# Band gaps of crystals that contain rubidium

Calculations with HSE06 in VASP give the band gaps for the 11 crystals that contain rubidium in the table below. We did not relax the structures with the same method: that step had already been done with PBE. The mean atomic mass is fixed by the composition, so it is given here without any calculation.

<table>
<tr><th>crystal</th><th>structure</th><th>mean atomic mass (u)</th><th>band gap (eV)</th></tr>
<tr><td>RbLiTe2</td><td>P6_3/mmc</td><td>87</td><td>0.76</td></tr>
<tr><td>CsRbSnI6</td><td>F-43m</td><td>122</td><td>0.97</td></tr>
<tr><td>RbK3Te4Se</td><td>Imm2</td><td>88</td><td>1.18</td></tr>
<tr><td>Rb2HgPdI6</td><td>I4/mmm</td><td>124</td><td>1.61</td></tr>
<tr><td>Rb2Sn2O3</td><td>R-3m</td><td>65</td><td>1.90</td></tr>
<tr><td>RbTaO3</td><td>cubic perovskite</td><td>63</td><td>3.31</td></tr>
<tr><td>Rb2TiCl6</td><td>Fm-3m</td><td>48</td><td>3.54</td></tr>
<tr><td>Rb3TiF7</td><td>P4/mbm</td><td>40</td><td>4.97</td></tr>
<tr><td>CsRbMg2Cl6</td><td>P-6m2</td><td>48</td><td>6.34</td></tr>
<tr><td>RbNaTiF6</td><td>F-43m</td><td>30</td><td>6.95</td></tr>
<tr><td>RbAsF6</td><td>R-3</td><td>34</td><td>7.37</td></tr>
</table>

Crystals with a higher mean atomic mass mostly have a smaller band gap. One exception: Rb2HgPdI6 has a higher mean atomic mass than RbLiTe2 (124 u against 87 u), while its band gap is larger (1.61 eV against 0.76 eV). Of all the crystals in the table, RbAsF6 has the largest band gap, 7.37 eV, and RbLiTe2 the smallest, 0.76 eV. The 3 crystals that contain fluorine have a mean band gap of 6.43 eV, the others one of 2.45 eV.